Calculations with PBE in VASP 6.6.1 give the volume per atom and density of states near the Fermi level of the 19 crystals of three elements listed below.

| crystal | volume per atom (Å³) | DOS within 0.2 eV of the Fermi level (states/eV per atom) |
|---|---|---|
| SmGa2Pd2 (I4/mmm) | 19.596 | 1.99 |
| FeCo2Ni (R-3m) | 11.101 | 1.18 |
| Al3RuW (I4mm) | 14.570 | 0.76 |
| Hf2NiRu (P4/mmm) | 16.580 | 0.73 |
| Ti2Ru3W (P4/mmm) | 14.659 | 0.67 |
| AlInPt5 (P4/mmm) | 16.677 | 0.65 |
| TaRu3C4 (Cmmm) | 10.301 | 0.65 |
| VRuO4 (Cmmm) | 10.241 | 0.63 |
| Ta2AuPd (Pmmm) | 16.954 | 0.62 |
| MnNiTe2 (P-3m1) | 20.391 | 0.53 |
| SrPd2As2 (P4/nmm) | 20.427 | 0.52 |
| Al2NiCu (R3m) | 13.550 | 0.47 |
| Ni4Si3Sn (R3) | 12.975 | 0.44 |
| Nb2CN (C2/m) | 11.061 | 0.36 |
| CoAuSi2 (Pmc2_1) | 14.249 | 0.33 |
| SrHfP6 (Cm) | 20.196 | 0.28 |
| CdSnN2 (R3m) | 16.423 | 0.17 |
| Al3PN2 (P3m1) | 13.471 | 0.11 |
| Si4Ge3C (P-43m) | 18.445 | 0.06 |

Of all entries, SrPd2As2 shows the largest volume per atom and VRuO4 the smallest volume per atom. Sorting by density of states near the Fermi level leaves the volume per atom without a recognisable pattern.